# Table of mean nearest-neighbour distance and density for crystals of space group P6_3/mmc that contain carbon

This table contains 8 crystals of space group P6_3/mmc that contain carbon. Their mean nearest-neighbour distance and density were not taken from experiment but calculated with WC in Quantum ESPRESSO. The column for the mean atomic mass is derived from the chemical formula of each crystal.

```
crystal  mean nearest-neighbour distance (Å)  mean atomic mass (u)  density (g/cm³)
C                                      1.540                  12.0            3.524
LiBC                                   1.841                   9.9            2.172
NaBC                                   1.961                  15.3            2.675
TiC                                    2.071                  29.9            4.191
TaC                                    2.134                  96.5           12.364
InC                                    2.216                  63.4            6.589
Ti2GeC                                 2.261                  45.1            5.745
Ti2AlC                                 2.289                  33.7            4.086
```

At the upper end of the range of mean nearest-neighbour distance lies Ti2AlC with 2.289 Å. At the lower end lies C with 1.540 Å. Crystals with a higher mean atomic mass tend to have a larger mean nearest-neighbour distance as well. An exception to this tendency is TaC: its mean atomic mass is higher than that of Ti2AlC (96.5 u against 33.7 u), yet its mean nearest-neighbour distance is smaller (2.134 Å against 2.289 Å).